Quantum ESPRESSO was used with PBEsol to calculate the formation energy and band gap of 11 crystals that contain gallium. The table gives the results. Unlike the other columns, the mean atomic mass is fixed by the formula. It was not calculated.

```
crystal              mean atomic mass (u)  formation energy (eV/atom)  band gap (eV)
Sc2GaBN4 (Imm2)                        28                      -0.711          0.000
GaCu2Ag (F-43m)                        76                       0.002          0.000
Ga2In2Sb3P (Amm2)                      96                      -0.091          0.000
AlGa3SbP5 (R3m)                        51                      -0.212          0.000
GaIn2Sb3 (Cc)                         111                      -0.086          0.000
GaInTe2 (I222)                        110                      -0.219          0.000
AlGa4B3As4N4 (P3m1)                    43                      -0.230          0.000
GaB3P4 (Cm)                            28                      -0.262          0.259
GaSb3As3P (Pmm2)                       86                       0.012          0.000
GaN (zinc blende)                      42                      -0.604          1.724
Ga5AsP2N2 (I-4m2)                      51                      -0.229          0.000
```

In most pairs of crystals, the one with the higher mean atomic mass also has the higher formation energy. GaInTe2 and GaCu2Ag break the tendency. With 110 u, the mean atomic mass of GaInTe2 is higher than the 76 u of GaCu2Ag. Its formation energy, -0.219 eV/atom, is lower than the 0.002 eV/atom of GaCu2Ag. For GaSb3As3P, the formation energy is 0.012 eV/atom. No other crystal here reaches that. At the other end stands Sc2GaBN4, with -0.711 eV/atom.

Whether all of these crystals can be made is not shown by such calculations. Some have never been more than hypothetical.